Crystals of space group Pm-3m: volume per atom, elastic constant C44 and transverse speed of sound

So what's in the table: 8 crystals of space group Pm-3m, with volume per atom, elastic constant C44 and transverse speed of sound for each, worked out using r2SCAN in VASP.

```
crystal  volume per atom (Å³)  C44 (GPa)  transverse speed of sound (km/s)
NbV3C4                  9.614        200                               5.9
AlIn3N4                11.757        156                               4.0
ScIn3N4                12.407        137                               3.9
Ca3PbO                 22.862         55                               3.2
Ca3SiO                 20.859         54                               4.6
Y3ScP4                 21.982         52                               4.0
CaB6                   10.135         46                               6.1
Sc3AlGe                25.114         27                               3.7
```

Of all the crystals listed, Sc3AlGe comes out with the largest volume per atom, 25.114 Å³, while NbV3C4 has the smallest, 9.614 Å³. Transverse speed of sound and volume per atom mostly pull in opposite directions in this table. It doesn't hold for Ca3SiO compared with AlIn3N4. Its transverse speed of sound is higher (4.6 km/s against 4.0 km/s), yet its volume per atom, at 20.859 Å³, is larger than that of AlIn3N4, at 11.757 Å³.